On the work function, surface energy, mean nearest-neighbour distance and density of states near the Fermi level of films that contain nickel

Calculations with PBE in VASP 6.6.1 were made for 11 films that contain nickel, and the work function, surface energy, mean nearest-neighbour distance and density of states near the Fermi level obtained from them are listed below.

```
crystal,crystal structure,film,work function (eV),surface energy (J/m²),mean nearest-neighbour distance (Å),DOS within 0.2 eV of the Fermi level (states/eV per atom)
NiPdGe(11-20),P3m1,4.1 Å,4.55,1.18,2.45,1.0
CoNiCu(11-20),P3m1,6.3 Å,4.43,2.03,2.40,1.2
TiNiSi(010),Pnma,3.7 Å,4.43,2.22,2.35,0.9
NiPtSiGe(100),P2_1,9.7 Å,4.66,0.61,2.41,0.5
NiSi(100),Pnma,10.4 Å,4.83,2.08,2.28,0.4
LiNiP(100),P4/nmm,7.5 Å,4.34,0.91,2.32,0.6
LiNiO2(001),I4_1/amd,4.2 Å,5.40,1.14,1.95,0.6
FeNi2(110),I4/mmm,8.9 Å,4.63,2.25,2.47,1.0
CoNi2Si6(100),Immm,5.7 Å,4.87,1.49,2.32,0.5
FeNi(11-20),WC type,7.5 Å,4.20,2.18,2.44,1.1
NiPd(11-20),R-3m,9.4 Å,4.61,1.66,2.54,1.7
```

The density of states near the Fermi level and the mean nearest-neighbour distance went largely together: a higher density of states near the Fermi level usually came with a larger mean nearest-neighbour distance. An exception was found in CoNiCu(11-20) and NiPdGe(11-20). Although the density of states near the Fermi level was higher for CoNiCu(11-20) (1.2 states/eV per atom) than for NiPdGe(11-20) (1.0 states/eV per atom), the mean nearest-neighbour distance of CoNiCu(11-20) was smaller: 2.40 Å against 2.45 Å. Among the crystals of the table, NiPd(11-20) had the highest density of states near the Fermi level, at 1.7 states/eV per atom, and NiSi(100) the lowest, at 0.4 states/eV per atom.